The band gap and mean nearest-neighbour distance in the following table were computed in VASP 6.6.1 with PBEsol, for 17 films with (100) faces that contain phosphorus.

```json
[
  {"crystal": "NbPO5(100)", "crystal structure": "P4/nmm", "film": "16.1 Å", "band gap (eV)": 2.387, "mean nearest-neighbour distance (Å)": 1.606},
  {"crystal": "Ag3PS4(100)", "crystal structure": "Pmn2_1", "film": "3.8 Å", "band gap (eV)": 1.810, "mean nearest-neighbour distance (Å)": 2.163},
  {"crystal": "Al4InAs2P3(100)", "crystal structure": "Imm2", "film": "4.0 Å", "band gap (eV)": 1.756, "mean nearest-neighbour distance (Å)": 2.342},
  {"crystal": "In5As2P3(100)", "crystal structure": "I-4m2", "film": "4.2 Å", "band gap (eV)": 1.584, "mean nearest-neighbour distance (Å)": 2.513},
  {"crystal": "In5P3N2(100)", "crystal structure": "Imm2", "film": "3.9 Å", "band gap (eV)": 1.538, "mean nearest-neighbour distance (Å)": 2.239},
  {"crystal": "Ga5SbP4(100)", "crystal structure": "I-4m2", "film": "3.9 Å", "band gap (eV)": 0.944, "mean nearest-neighbour distance (Å)": 2.312},
  {"crystal": "Ga2InB2P5(100)", "crystal structure": "I-4m2", "film": "3.6 Å", "band gap (eV)": 0.503, "mean nearest-neighbour distance (Å)": 2.073},
  {"crystal": "In2CuPS2(100)", "crystal structure": "I-4m2", "film": "8.0 Å", "band gap (eV)": 0.331, "mean nearest-neighbour distance (Å)": 2.379},
  {"crystal": "WP(100)", "crystal structure": "–", "film": "8 Å, P at the surface", "band gap (eV)": 0.000, "mean nearest-neighbour distance (Å)": 2.434},
  {"crystal": "In5Bi3P2(100)", "crystal structure": "–", "film": "12 Å, P at the surface", "band gap (eV)": 0.000, "mean nearest-neighbour distance (Å)": 2.809},
  {"crystal": "W3SbP2(100)", "crystal structure": "–", "film": "8 Å, Sb at the surface", "band gap (eV)": 0.000, "mean nearest-neighbour distance (Å)": 2.511},
  {"crystal": "Ga2InSb2P(100)", "crystal structure": "I-4m2", "film": "6.4 Å", "band gap (eV)": 0.000, "mean nearest-neighbour distance (Å)": 2.547},
  {"crystal": "CaPd2P2(100)", "crystal structure": "I4/mmm", "film": "6.2 Å", "band gap (eV)": 0.000, "mean nearest-neighbour distance (Å)": 2.427},
  {"crystal": "Ru2AsP(100)", "crystal structure": "Pmn2_1", "film": "4.8 Å", "band gap (eV)": 0.000, "mean nearest-neighbour distance (Å)": 2.326},
  {"crystal": "Nb2MnCrP2(100)", "crystal structure": "Pmn2_1", "film": "7.0 Å", "band gap (eV)": 0.000, "mean nearest-neighbour distance (Å)": 2.375},
  {"crystal": "W3BiP2(100)", "crystal structure": "–", "film": "8 Å, Bi at the surface", "band gap (eV)": 0.000, "mean nearest-neighbour distance (Å)": 2.533},
  {"crystal": "TaP2(100)", "crystal structure": "C2/m", "film": "7.7 Å", "band gap (eV)": 0.000, "mean nearest-neighbour distance (Å)": 2.388}
]
```

The mean nearest-neighbour distance ranges from 1.606 Å for NbPO5(100) to 2.809 Å for In5Bi3P2(100). As a rule, a larger band gap goes with a smaller mean nearest-neighbour distance in this table, with some exceptions.

Compare In5As2P3(100) and Ru2AsP(100): the band gap is larger for In5As2P3(100) (1.584 eV, against 0.000 eV), but the mean nearest-neighbour distance is larger (2.513 Å, against 2.326 Å). A further case is Al4InAs2P3(100) compared with Ga2InB2P5(100). Their band gap values are 1.756 eV and 0.503 eV, so the larger band gap belongs to Al4InAs2P3(100), while their mean nearest-neighbour distance values are 2.342 Å and 2.073 Å, which means the mean nearest-neighbour distance of Al4InAs2P3(100) is larger.